## Table of ionisation energy and surface energy for films with (11-20) faces that contain arsenic

LDA calculations in Quantum ESPRESSO 7.5 give the ionisation energy and surface energy shown below for 14 films with (11-20) faces that contain arsenic.

| crystal | crystal structure | film | ionisation energy (eV) | surface energy (J/m²) |
|---|---|---|---|---|
| In2SbAs(11-20) | R3m | 6.6 Å | 4.910 | 0.6 |
| GaInSbAs(11-20) | P3m1 | 6.4 Å | 5.101 | 0.5 |
| Ga3SbAsP(11-20) | P3m1 | 6.0 Å | 5.175 | 0.7 |
| Al3BAs4(11-20) | R3m | 9.6 Å | 5.210 | 0.7 |
| Ga2In2As3P(11-20) | R3m | 8.2 Å | 5.218 | 0.6 |
| Hg2AsI(11-20) | R3m | 8.9 Å | 5.346 | 0.2 |
| Al5SbAs3P(11-20) | R3m | 8.1 Å | 5.373 | 0.8 |
| AlGa4As3P2(11-20) | R3m | 5.9 Å | 5.382 | 0.9 |
| In3AsP2(11-20) | P3m1 | 4.2 Å | 5.432 | 0.6 |
| GaAl3As4(11-20) | R3m | 6.0 Å | 5.444 | 0.9 |
| Al2In3AsP4(11-20) | R3m | 6.1 Å | 5.562 | 0.9 |
| Al3In2As3P2(11-20) | R3m | 4.0 Å | 5.710 | 0.7 |
| Al5AsP4(11-20) | R3m | 7.8 Å | 5.817 | 1.0 |
| LiAsO3(11-20) | R-3 | 9.6 Å | 7.726 | 1.3 |

The ionisation energy spans from 4.910 eV for In2SbAs(11-20) to 7.726 eV for LiAsO3(11-20). Broadly, a crystal with a higher surface energy also has a higher ionisation energy. An exception: AlGa4As3P2(11-20) has the higher surface energy (0.9 J/m² against 0.7 J/m² for Al3In2As3P2(11-20)) but a lower ionisation energy (5.382 eV against 5.710 eV).